Table entries give the minimum direct gaps for 9 crystals of space group P-4m2. These values come from MS2 calculations carried out in VASP 6.6.1. The crystal structures had been relaxed with r2SCAN before these calculations. Mean atomic masses are taken from the formula of each crystal.

```
crystal,minimum direct gap (eV),mean atomic mass (u)
Zn4Te3Se,1.361,90.41
Ca4Te3Se,2.987,77.76
Mg4Te3Se,2.767,69.87
LuNbO4,2.147,55.31
LaNbO4,2.306,49.30
ScTaO4,3.031,48.32
YNbO4,2.280,40.97
ScNbO4,2.328,33.64
NbAlO4,2.388,30.65
```

- The minimum direct gap ranges from 1.361 eV for Zn4Te3Se to 3.031 eV for ScTaO4.
- There is no discernible relation between the mean atomic mass and the minimum direct gap in these data.
- Down the group, the minimum direct gap does not change in one direction: ScNbO4 2.328 eV, YNbO4 2.280 eV, LaNbO4 2.306 eV.